This table collects calculated work function, density of states near the Fermi level and net spin moment per atom for 13 films that contain iron. All values come from PBE calculations carried out in CP2K. The calculations start from structures relaxed beforehand with PBEsol.

<table>
<tr><th>crystal</th><th>crystal structure</th><th>film</th><th>work function (eV)</th><th>DOS within 0.2 eV of the Fermi level (states/eV per atom)</th><th>net moment per atom (μB)</th></tr>
<tr><td>Mn5Fe3Ru2B10(100)</td><td>–</td><td>7 Å, Ru at the surface</td><td>4.827</td><td>0.418</td><td>0.78</td></tr>
<tr><td>FePt(110)</td><td>P4/mmm</td><td>3.8 Å</td><td>4.818</td><td>0.906</td><td>1.80</td></tr>
<tr><td>FeNi3Pd(100)</td><td>–</td><td>7 Å, Pd at the surface</td><td>4.695</td><td>1.009</td><td>1.03</td></tr>
<tr><td>Fe3Ge(111)</td><td>Cu3Au type</td><td>4.2 Å</td><td>4.605</td><td>1.037</td><td>1.76</td></tr>
<tr><td>Fe3Sn(0001)</td><td>–</td><td>8 Å, Sn at the surface</td><td>4.505</td><td>0.770</td><td>1.77</td></tr>
<tr><td>Fe6SiSn(0001)</td><td>–</td><td>8 Å, Si at the surface</td><td>4.497</td><td>0.777</td><td>1.75</td></tr>
<tr><td>AlFeCo(010)</td><td>–</td><td>8 Å, Al at the surface</td><td>4.478</td><td>0.705</td><td>1.22</td></tr>
<tr><td>FeRu2Pb(110)</td><td>Heusler</td><td>4.4 Å</td><td>4.354</td><td>1.459</td><td>0.66</td></tr>
<tr><td>V2Mn5Fe3B10(100)</td><td>–</td><td>7 Å, V at the surface</td><td>4.325</td><td>0.597</td><td>0.84</td></tr>
<tr><td>Fe2Co(010)</td><td>Fmmm</td><td>4.0 Å</td><td>4.268</td><td>0.793</td><td>2.43</td></tr>
<tr><td>Fe2B(101)</td><td>I4/mcm</td><td>6.4 Å</td><td>3.939</td><td>0.712</td><td>1.43</td></tr>
<tr><td>MnFeCo(010)</td><td>–</td><td>8 Å, Mn at the surface</td><td>3.862</td><td>1.112</td><td>2.47</td></tr>
<tr><td>Hf2Fe3Co5(110)</td><td>–</td><td>10 Å, Hf at the surface</td><td>3.774</td><td>0.590</td><td>1.36</td></tr>
</table>

The net spin moment per atom and the work function show no clear relation in this table. In this table the largest work function belongs to Mn5Fe3Ru2B10(100) (4.827 eV) and the smallest to Hf2Fe3Co5(110) (3.774 eV). Crystals that contain cobalt, 4 in number, show a mean work function of 4.095 eV, compared with 4.507 eV for the rest.